For 13 crystals that contain fluorine, we calculated the band gaps using HSE06@PBE as implemented in GPAW, and the results are collected here. We used structures previously relaxed at the PBEsol level. The mean atomic mass is set by the formula, not by the calculations.

| crystal | structure | band gap (eV) | mean atomic mass (u) |
|---|---|---|---|
| CsGaF4 | I-4m2 | 8.0 | 46 |
| CsNbF6 | R-3 | 8.2 | 42 |
| MgPbF4 | P4/mmm | 5.0 | 51 |
| CdF2 | fluorite | 5.1 | 50 |
| Rb2CaZnF6 | P4/mmm | 7.2 | 39 |
| RbBF4 | Cmcm | 9.7 | 29 |
| RbNaMgF4 | P4/mmm | 7.2 | 30 |
| CsAsF6 | R-3m | 7.6 | 40 |
| Sr2ClF3 | Pn-3m | 7.6 | 45 |
| CsCaF3 | cubic perovskite | 9.4 | 46 |
| AlF3 | R-3c | 10.2 | 21 |
| K2BrF | P4/mmm | 6.1 | 44 |
| Mg3CdH6F2 | Amm2 | 3.9 | 19 |

We find no clear connection between the mean atomic mass and the band gap in this set. The band gap ranges from 3.9 eV for Mg3CdH6F2 to 10.2 eV for AlF3. On average, the band gap is 5.4 eV for the 3 crystals that contain magnesium and 7.9 eV for the others.